### Calculated shear modulus, minimum optical phonon frequency and elastic constant C44 of crystals of space group R3m

Below are LDA values of shear modulus, minimum optical phonon frequency and elastic constant C44 for 14 crystals of space group R3m, all calculated with SIESTA.

| crystal | shear modulus (GPa) | min. optical phonon at Γ (cm⁻¹) | C44 (GPa) |
|---|---|---|---|
| Zn2BiBr | 7.32 | 22.9 | 8 |
| BN | 102.71 | 724.1 | 8 |
| Al2PN | 50.24 | 149.3 | 51 |
| Zn2AsBr | 14.50 | 32.1 | 9 |
| Zn2TeSe | 24.33 | 43.3 | 21 |
| Hf2BrN2Cl | 27.86 | 93.6 | 11 |
| MoTeSe | 38.62 | 141.5 | 25 |
| BiSbSe3 | 29.93 | 52.7 | 40 |
| Ga2TeSe | 20.08 | 50.3 | 13 |
| Mg2AsBr | 9.29 | 42.4 | 7 |
| CaSiGe | 48.13 | 157.9 | 48 |
| MgSnSeC | 13.29 | 98.5 | 4 |
| InCdAsTe | 20.09 | 32.5 | 17 |
| SiPbBiSb | 14.91 | 22.7 | 6 |

BN has the highest minimum optical phonon frequency (724.1 cm⁻¹) and SiPbBiSb the lowest minimum optical phonon frequency (22.7 cm⁻¹). In most cases, the higher the minimum optical phonon frequency, the higher the shear modulus.

MgSnSeC runs against this trend: its minimum optical phonon frequency is higher than that of Zn2TeSe (98.5 cm⁻¹ against 43.3 cm⁻¹), yet its shear modulus is lower (13.29 GPa against 24.33 GPa). For the 3 crystals that contain nitrogen, the mean minimum optical phonon frequency comes to 322.3 cm⁻¹. The other crystals average 63.3 cm⁻¹.